Crystals of space group Amm2 and their minimum optical phonon frequency and Young's modulus

We report the minimum optical phonon frequency and Young's modulus of 9 crystals of space group Amm2. The values were obtained from PBEsol calculations in GPAW.

```
crystal     min. optical phonon at Γ (cm⁻¹)  Young's modulus (GPa)
In2IBr                                   13                     25
Al2In2SbP3                               50                     86
TaNbB2                                  204                    532
Al3BSb2As2                               41                     95
TiCrH                                   181                    196
TiTaGe2                                  95                    134
Si3SnC4                                 151                    346
ScNbPb2O6                                46                    127
Si5Ge3                                   73                    102
```

Crystals with a higher Young's modulus tend to have a higher minimum optical phonon frequency as well. A departure from this pattern appears for Al3BSb2As2 and Al2In2SbP3. The Young's modulus is higher for Al3BSb2As2 (95 GPa) than for Al2In2SbP3 (86 GPa), yet the minimum optical phonon frequency is lower for Al3BSb2As2 (41 cm⁻¹) than for Al2In2SbP3 (50 cm⁻¹). The highest minimum optical phonon frequency in the table belongs to TaNbB2, at 204 cm⁻¹, and the lowest minimum optical phonon frequency to In2IBr, at 13 cm⁻¹.